# Lithium interstitials in crystals that contain silver: maximum shift of a host atom and defect formation energy

The table below lists the calculated maximum shift of a host atom and defect formation energy of 6 lithium interstitials in crystals that contain silver, obtained with PET-OMat-S in UPET.

| crystal | crystal structure | defect | max. shift of a host atom (Å) | defect formation energy (eV) |
|---|---|---|---|---|
| AgP2 | P2_1/c | Li interstitial, cell of 25 atoms | 0.391 | −0.039 |
| AgI | I-4m2 | Li interstitial, +3% biaxial strain in the (001) plane, cell of 33 atoms | 2.889 | −0.736 |
| Mg2CuAgSb2 | R3m | Li interstitial, cell of 25 atoms | 0.139 | −0.067 |
| BaLiAgGeSe4 | I-4 | Li interstitial, cell of 33 atoms | 2.061 | −0.854 |
| AlAgTe2 | R-3m | Li interstitial, cell of 29 atoms | 0.236 | −0.822 |
| LiAg3 | P6_3/mmc | Li interstitial, +3% biaxial strain in the (0001) plane, cell of 25 atoms | 1.038 | 1.625 |

No clear connection between maximum shift of a host atom and defect formation energy can be read from these values. At the top of the range stands the Li interstitial in LiAg3, with a defect formation energy of 1.625 eV. At the bottom stands the Li interstitial in BaLiAgGeSe4, with −0.854 eV. All defects here are neutral. Their energies refer to atoms exchanged with the pure elements.